For 11 crystals that contain vanadium we calculated the Young's modulus, density and volume per atom with PET-OMat-S+D3(BJ), using UPET, and collected the results in the table below.

| crystal | Young's modulus (GPa) | density (g/cm³) | volume per atom (Å³) |
|---|---|---|---|
| HfVCl8 (P2) | 14.0 | 3.307 | 25.759 |
| VSn4S10 (C2/m) | 54.5 | 4.350 | 21.540 |
| ZrVSnS6 (P3m1) | 61.2 | 4.103 | 20.383 |
| LaYV2O8 (I-4m2) | 107.8 | 4.399 | 14.397 |
| Hf3VO8 (Cm) | 138.3 | 7.116 | 13.892 |
| V2WMoO10 (P-4) | 67.3 | 4.715 | 13.625 |
| VCoSi (half-Heusler) | 250.8 | 5.941 | 12.854 |
| Ti3VO8 (Cm) | 156.3 | 3.718 | 12.003 |
| TaV3O10 (P1) | 170.6 | 5.383 | 10.880 |
| TaVO4 (R-3m) | 309.9 | 8.236 | 9.943 |
| Li7VO6 (R3) | 152.3 | 2.747 | 8.441 |

TaVO4 has the highest Young's modulus in the table, at 309.9 GPa. The lowest Young's modulus belongs to HfVCl8, at 14.0 GPa. Across the table, a higher Young's modulus tends to go with a smaller volume per atom. Compare VCoSi with Li7VO6. Although VCoSi has the higher Young's modulus (250.8 GPa, against 152.3 GPa), its volume per atom of 12.854 Å³ is larger than the 8.441 Å³ of Li7VO6.